The mean nearest-neighbour distance and maximum zone-centre phonon frequency without LO shift given here for 7 crystals that contain phosphorus are computed values. They come from PET-MAD-S 1.6 calculations carried out with UPET. The mean atomic mass is derived from the formula of each crystal. It is not an output of the calculations.

```
crystal    structure  mean nearest-neighbour distance (Å)  max. phonon at Γ, no LO shift (cm⁻¹)  mean atomic mass (u)
W2Mo2BP         P2_1                                2.259                                652.05                 100.2
La2PN           R-3m                                2.745                                347.10                  80.7
Cd2Cu2AsP      P-6m2                                2.524                                263.06                  76.3
GaInAsP        P-4m2                                2.477                                340.90                  72.6
TiCdAsP          R3m                                2.408                                423.82                  66.5
PSe2F           Amm2                                1.962                                824.86                  52.0
ScAl2BP4        P3m1                                2.252                                668.94                  29.2
```

Mean nearest-neighbour distance and maximum zone-centre phonon frequency without LO shift tend to move in opposite directions. Where the mean nearest-neighbour distance is larger, the maximum zone-centre phonon frequency without LO shift is usually lower. An example against the trend is La2PN. Its mean nearest-neighbour distance of 2.745 Å exceeds the 2.524 Å of Cd2Cu2AsP. Its maximum zone-centre phonon frequency without LO shift of 347.10 cm⁻¹ is nonetheless higher than that of Cd2Cu2AsP, which is 263.06 cm⁻¹.